# Density of states near the Fermi level and work function of films with (111) faces

For 6 films with (111) faces, we collect here the density of states near the Fermi level and work function as obtained from LDA calculations carried out in VASP 6.6.1. Before these calculations, the crystal structures had been relaxed with r2SCAN.

| crystal | crystal structure | film | DOS within 0.2 eV of the Fermi level (states/eV per atom) | work function (eV) |
|---|---|---|---|---|
| Pt3O4(111) | Pm-3n | 4.8 Å | 1.30 | 5.82 |
| Cu3Pt(111) | Cu3Au type | 10.6 Å | 0.40 | 5.39 |
| IrSi2(111) | fluorite | 13.1 Å | 0.47 | 5.12 |
| Cu3Ag(111) | Cu3Au type | 8.6 Å | 0.26 | 5.06 |
| Ga2Au(111) | antifluorite | 10.5 Å | 0.44 | 4.53 |
| V(111) | bcc | 7.7 Å | 1.50 | 4.01 |

The largest work function in the table belongs to Pt3O4(111) (5.82 eV), and the smallest to V(111) (4.01 eV). The work function does not follow the density of states near the Fermi level in any recognizable way across these crystals.